# Table of maximum gap near the Fermi level, distance to the site's neighbours and change in volume per atom across point defects in crystals that contain copper

Using r2SCAN in the unnamed plane-wave code, we computed the maximum gap near the Fermi level, distance to the site's neighbours and change in volume per atom of 7 point defects in crystals that contain copper. The table summarizes what came out.

| crystal | crystal structure | defect | max. gap near the Fermi level (eV) | mean distance to neighbours (Å) | change in volume (%) |
|---|---|---|---|---|---|
| Cu2O | Pn-3m | 12.5% Be | 0.293 | 1.54 | -7.500 |
| CuInS2 | I-42d | Ag-doped, cell of 32 atoms | 0.426 | 2.50 | -0.665 |
| ZnCu2GeS4 | I-42m | 3.12% Cl | 0.344 | 2.53 | 0.882 |
| CuSbS2 | Pnma | C-doped, cell of 32 atoms | 0.732 | 2.03 | -1.831 |
| BaCu2O2 | I4_1/amd | Cd-doped, cell of 30 atoms | 0.955 | 2.26 | 2.168 |
| CdCu2GeSe4 | I-42m | Al-doped, cell of 32 atoms | 0.345 | 2.40 | -0.183 |
| GaCuSe2 | I-42d | 10% Cd | 0.421 | 2.63 | 2.864 |

In most rows, a larger change in volume per atom is paired with a larger distance to the site's neighbours. Treat this as a tendency, not a rule. Cd-doped BaCu2O2 and Ag-doped CuInS2 go against this tendency. The change in volume per atom of Cd-doped BaCu2O2 (2.168 %) is larger than that of Ag-doped CuInS2 (-0.665 %), yet its distance to the site's neighbours (2.26 Å) is smaller than the distance to the site's neighbours of Ag-doped CuInS2 (2.50 Å). The distance to the site's neighbours spans a range from 1.54 Å for Cu2O with 12.5% Be up to 2.63 Å for GaCuSe2 with 10% Cd.